The table below lists the surface energy and mean nearest-neighbour distance of 12 films with (311) faces, all calculated with MACE-MPA-0 in MACE.

| crystal | crystal structure | film | surface energy (J/m²) | mean nearest-neighbour distance (Å) |
|---|---|---|---|---|
| Cu2O(311) | Pn-3m | 5.1 Å | 0.6 | 1.8680 |
| Ni(311) | fcc | 9.4 Å | 3.2 | 2.4105 |
| Cu3Pd(311) | Cu3Au type | 5.5 Å | 1.5 | 2.5435 |
| Al2Pt(311) | antifluorite | 7.1 Å | 1.5 | 2.4792 |
| AlNi3(311) | Cu3Au type | 4.2 Å | 2.4 | 2.4062 |
| NiSi2(311) | fluorite | 19.5 Å | 1.4 | 2.3300 |
| Pt(311) | fcc | 7.1 Å | 1.9 | 2.7024 |
| InPt3(311) | Cu3Au type | 6.0 Å | 1.6 | 2.7138 |
| VIr3(311) | Cu3Au type | 3.4 Å | 2.9 | 2.5052 |
| Au(311) | fcc | 12.5 Å | 0.9 | 2.8614 |
| CoSi2(311) | fluorite | 9.6 Å | 1.9 | 2.3008 |
| Co(311) | fcc | 10.4 Å | 2.7 | 2.4202 |

Within this table, the mean nearest-neighbour distance and the surface energy show no clear relation to each other.